Using UPET, the volume per atom and density of the 12 crystals of space group R3m collected in this table were computed with PET-OMAD-S. As for the mean atomic mass, it is fixed by the formula and does not depend on the calculations.

| crystal | volume per atom (Å³) | mean atomic mass (u) | density (g/cm³) |
|---|---|---|---|
| Ga2In2Bi2SbAs | 31.524 | 123 | 6.5 |
| TiCdBi2 | 27.762 | 145 | 8.6 |
| In2SiS | 27.141 | 72 | 4.4 |
| Si3Ge3Sn2 | 24.370 | 67 | 4.6 |
| CsBrO3 | 19.653 | 52 | 4.4 |
| ZnBeSe2 | 19.599 | 58 | 4.9 |
| CdCu4S5 | 18.165 | 53 | 4.8 |
| GePb4C5 | 17.041 | 96 | 9.4 |
| ZrTi2Ta2Si5 | 16.742 | 69 | 6.8 |
| Si2GeC | 15.023 | 35 | 3.9 |
| AlInCdO4 | 12.248 | 45 | 6.2 |
| Ti2TaMoC4 | 10.216 | 53 | 8.5 |

The smallest volume per atom is found for Ti2TaMoC4 (10.216 Å³), the largest volume per atom for Ga2In2Bi2SbAs (31.524 Å³). Moving to entries with a larger volume per atom, one usually finds that the mean atomic mass is higher as well. An exception is CsBrO3: its volume per atom (19.653 Å³) is larger than that of ZrTi2Ta2Si5 (16.742 Å³), yet its mean atomic mass, 52 u, is lower than that of ZrTi2Ta2Si5 (69 u).